**Maximum atomic spin moment, distance to the site's neighbours, density of states near the Fermi level and change in volume per atom for a set of point defects in crystals that contain manganese**

The table below lists maximum atomic spin moment, distance to the site's neighbours, density of states near the Fermi level and change in volume per atom for 7 point defects in crystals that contain manganese, all calculated at the PBEsol level with the unnamed code.

```
crystal      crystal structure                      defect  max. spin moment of an atom (μB)  mean distance to neighbours (Å)  DOS within 0.4 eV of the Fermi level (states/eV per atom)  change in volume (%)
MnTe                 NiAs type  Fe-doped, cell of 36 atoms                              3.74                           2.8155                                                      0.546                -1.194
MnPt3               Cu3Au type  Sb-doped, cell of 32 atoms                              3.83                           2.7814                                                      0.652                 1.409
LiMnAs                  P4/nmm  Cu-doped, cell of 24 atoms                              3.34                           2.7409                                                      0.244                -1.703
MnFe2Ni6Pt3               Pmm2                    8.33% Li                              3.35                           2.5947                                                      0.832                 0.189
Mn2Fe3Ni7                 Fmmm                    4.76% Ag                              2.83                           2.5786                                                      1.070                 2.077
TaMn2                 P6_3/mmc  Mg-doped, cell of 36 atoms                              0.64                           2.4966                                                      1.309                 1.414
MnFeNi6                  Fm-3m  Co-doped, cell of 32 atoms                              3.06                           2.4715                                                      0.877                -0.060
```

Crystals with a larger distance to the site's neighbours mostly have a larger maximum atomic spin moment as well, though not in every case. The trend does not hold for Fe-doped MnTe and Sb-doped MnPt3. Although Fe-doped MnTe has the larger distance to the site's neighbours (2.8155 Å against 2.7814 Å), its maximum atomic spin moment is smaller: 3.74 μB against 3.83 μB.

The largest distance to the site's neighbours in the table belongs to Fe-doped MnTe, at 2.8155 Å, and the smallest to Co-doped MnFeNi6, at 2.4715 Å. On average, the distance to the site's neighbours comes to 2.5483 Å for the 3 crystals that contain iron, against 2.7086 Å for the rest.